## Computed surface energy and mean nearest-neighbour distance of films with (110) faces

Using the unnamed code and r2SCAN, we determined the surface energy and mean nearest-neighbour distance of 15 films with (110) faces. The table summarizes these results.

| crystal | crystal structure | film | surface energy (J/m²) | mean nearest-neighbour distance (Å) |
|---|---|---|---|---|
| Nb8In(110) | I4/mmm | 20.8 Å | 2.578 | 2.8115 |
| Ti2AlGa(110) | Pmmm | 6.9 Å | 1.785 | 2.7521 |
| GaSb(110) | zinc blende | 17.1 Å | 0.563 | 2.6450 |
| ZnCuAgPt(110) | Pmm2 | 11.2 Å | 1.187 | 2.6005 |
| TiRu2Si(110) | Heusler | 18.9 Å | 2.694 | 2.5515 |
| InP(110) | zinc blende | 16.6 Å | 0.722 | 2.5398 |
| V(110) | bcc | 10.5 Å | 2.644 | 2.4955 |
| Ru2Mo(110) | C2/m | 5.2 Å | 3.116 | 2.4564 |
| GaP(110) | zinc blende | 21.1 Å | 0.918 | 2.3473 |
| CdSiP2(110) | I-42d | 18.0 Å | 0.814 | 2.3130 |
| NiCu2(110) | fluorite | 5.6 Å | 1.491 | 2.3085 |
| InN(110) | rock salt | 21.4 Å | 1.824 | 2.2893 |
| Cu2SiS3(110) | Cmc2_1 | 10.9 Å | 0.452 | 2.1494 |
| IrO2(110) | Pa-3 | 6.9 Å | 2.254 | 1.9312 |
| Sr2HfSiO6(110) | Fm-3m | 5.5 Å | 2.407 | 1.9149 |

- The mean nearest-neighbour distance and the surface energy did not follow each other in any evident way.
- The calculations placed Nb8In(110) at the top of the range in mean nearest-neighbour distance, with 2.8115 Å, and Sr2HfSiO6(110) at the bottom, with 1.9149 Å.
- A close match in mean nearest-neighbour distance between TiRu2Si(110) (2.5515 Å) and InP(110) (2.5398 Å) was not reflected in the surface energy, which was 2.694 J/m² and 0.722 J/m², respectively.